Data for crystals of space group Fd-3m that contain oxygen: calculated refractive index, maximum zone-centre phonon frequency without LO shift and density

The table below lists the refractive index, maximum zone-centre phonon frequency without LO shift and density of 11 crystals of space group Fd-3m that contain oxygen. All values were calculated with PBEsol in VASP 6.6.1.

| crystal | long-wavelength refractive index | max. phonon at Γ, no LO shift (cm⁻¹) | density (g/cm³) |
|---|---|---|---|
| La2Ti2O7 | 2.49 | 709.89 | 5.8 |
| GeO2 | 1.54 | 1084.32 | 2.8 |
| NaTaO3 | 2.09 | 893.97 | 5.9 |
| RbAlO2 | 1.69 | 941.54 | 3.7 |
| Al2Si2O7 | 1.90 | 966.89 | 4.0 |
| AlTlO2 | 2.33 | 960.46 | 6.8 |
| In2Ge2O7 | 2.18 | 782.16 | 6.9 |
| CsAlO2 | 1.82 | 900.76 | 4.8 |
| V2Cd2O7 | 3.48 | 814.37 | 6.0 |
| Lu2Zr2O7 | 2.22 | 774.17 | 7.8 |
| Yb2Ti2O7 | 2.45 | 790.86 | 7.5 |

The refractive index and the density tend to go together here. Where the refractive index is higher, the density is mostly higher as well. One exception is La2Ti2O7. Its refractive index is higher than that of In2Ge2O7 (2.49 against 2.18), yet its density is lower (5.8 g/cm³ against 6.9 g/cm³). V2Cd2O7 and Lu2Zr2O7 likewise go against the tendency. Of the two, V2Cd2O7 has the higher refractive index (3.48, compared with 2.22 for Lu2Zr2O7), and still its density of 6.0 g/cm³ is lower than the 7.8 g/cm³ of Lu2Zr2O7. The highest density in the table belongs to Lu2Zr2O7 (7.8 g/cm³). The lowest density belongs to GeO2 (2.8 g/cm³).